We calculated the degree of spin polarisation near the Fermi level and density of 9 crystals with the Heusler structure. The method was LDA, and the program was Quantum ESPRESSO 7.5. The results fill the table below.

| crystal | degree of spin polarisation (%) | density (g/cm³) |
|---|---|---|
| VMn2Al | 58 | 6.8 |
| VAlCo2 | 29 | 7.3 |
| MnFe2Si | 95 | 7.9 |
| MnCo2Si | 64 | 8.0 |
| FeCo2Si | 63 | 8.1 |
| MnCrGe2 | 26 | 8.6 |
| AlCo2Ru | 36 | 8.8 |
| Co2RuSi | 56 | 9.1 |
| MnFe2Ge | 95 | 9.2 |

MnFe2Ge has the highest density in the table, at 9.2 g/cm³. VMn2Al has the lowest, at 6.8 g/cm³. In this set, the degree of spin polarisation near the Fermi level does not track the density. The two seem unrelated. Split the table in two. The 3 crystals that contain aluminium average 7.6 g/cm³ in density, the rest 8.5 g/cm³.